In the table below are the Fermi velocities of 6 crystals of the NiAs type that contain nitrogen. These values were not taken from elsewhere but calculated by us with WC in FLEUR MaX-R8.1. Structural relaxation had already been carried out with PBEsol before these values were calculated. The column for mean atomic mass is derived from the formulas alone and required no calculation.

```
crystal	mean atomic mass (u)	mean Fermi velocity (×10⁵ m/s)
WN	99	8.2
TaN	97	4.9
HfN	96	4.9
MoN	55	7.1
NbN	53	4.7
ZrN	53	4.6
```

Among these crystals, WN has the highest Fermi velocity, at 8.2 ×10⁵ m/s, while ZrN has the lowest, at 4.6 ×10⁵ m/s. As the mean atomic mass becomes higher, the Fermi velocity generally becomes higher as well, though a few crystals may depart from this pattern. This tendency does not hold everywhere. TaN has a higher mean atomic mass than MoN (97 u against 55 u), yet its Fermi velocity of 4.9 ×10⁵ m/s is lower than the 7.1 ×10⁵ m/s of MoN.